### Comparison of volume per atom, basal-plane Drude plasma energy, c-axis product of resistivity and mean free path and formation energy across crystals of two elements

For 14 crystals of two elements, the volume per atom, basal-plane Drude plasma energy, c-axis product of resistivity and mean free path and formation energy were calculated with r2SCAN in the unnamed plane-wave code. The results follow.

\begin{tabular}{lrrrr}
\hline
crystal & volume per atom (Å³) & basal-plane Drude plasma energy (eV) & c-axis product of resistivity and mean free path (×10⁻¹⁶ Ω m²) & formation energy (eV/atom) \\
\hline
TiH2 (rutile) & 8.16 & 2.29 & 36.568 & -0.34 \\
ScB2 (P6/mmm) & 10.05 & 5.72 & 12.079 & -0.92 \\
Ir3Si2 (P-3m1) & 14.10 & 6.81 & 15.255 & -0.68 \\
AgPt5 (P4/mmm) & 15.58 & 6.78 & 14.957 & 0.00 \\
W3Mo2 (R-3m) & 15.80 & 7.70 & 7.774 & 0.00 \\
W2Mo (P-3m1) & 15.82 & 7.78 & 7.660 & 0.00 \\
Pt3Si2 (P-3m1) & 16.02 & 7.81 & 11.965 & -0.54 \\
TaMo3 (P4/mmm) & 16.15 & 7.43 & 7.749 & -0.13 \\
AlAu5 (P-62m) & 17.02 & 7.07 & 8.292 & -0.14 \\
TaAu (P4/nmm) & 17.52 & 5.23 & 18.244 & -0.08 \\
Au5Sn (R32) & 18.39 & 6.86 & 15.743 & -0.01 \\
Y3N2 (R-3m) & 18.52 & 3.27 & 92.373 & -1.53 \\
ZrTe (NiAs type) & 24.12 & 2.70 & 31.797 & -0.96 \\
Na2Zn (I4/mcm) & 26.13 & 4.04 & 9.567 & 0.04 \\
\hline
\end{tabular}

A larger c-axis product of resistivity and mean free path generally goes with a lower basal-plane Drude plasma energy. An exception is Au5Sn. With a larger c-axis product of resistivity and mean free path than Na2Zn (15.743 ×10⁻¹⁶ Ω m² and 9.567 ×10⁻¹⁶ Ω m²), it has the higher basal-plane Drude plasma energy (6.86 eV and 4.04 eV). Of all entries, Y3N2 has the largest c-axis product of resistivity and mean free path, at 92.373 ×10⁻¹⁶ Ω m². W2Mo has the smallest, at 7.660 ×10⁻¹⁶ Ω m².